Crystals that contain lanthanum: Young's modulus and longitudinal speed of sound

Calculations with LDA, performed in VASP, provide the Young's modulus and longitudinal speed of sound of the 11 crystals that contain lanthanum gathered in the following table.

```
crystal,Young's modulus (GPa),longitudinal speed of sound (km/s)
NaLaTi2O6 (Pmm2),264.54,8.1
BaLaFe2O6 (Fm-3m),281.18,7.0
LaScO3 (P-6m2),108.72,6.4
LaScAlBiO6 (R3),216.59,6.1
LaLuO3 (P3m1),101.03,4.8
LaH2 (fluorite),83.67,4.5
LaGe3 (Cu3Au type),119.85,4.5
LaSe (rock salt),94.79,4.4
LaSn3 (Cu3Au type),89.12,3.8
CaLa (P4/mmm),31.58,3.2
La3Y (Cu3Au type),52.08,3.1
```

In most cases, a crystal with a higher Young's modulus than another also has a higher longitudinal speed of sound. Not every pair follows this pattern. Although LaGe3 has a higher Young's modulus than LaLuO3, 119.85 GPa versus 101.03 GPa, its longitudinal speed of sound of 4.5 km/s is lower than that of LaLuO3, which is 4.8 km/s. The 5 crystals that contain oxygen have a mean Young's modulus of 194.41 GPa, compared with 78.52 GPa for the rest. The highest Young's modulus in the table belongs to BaLaFe2O6 (281.18 GPa), and the lowest to CaLa (31.58 GPa).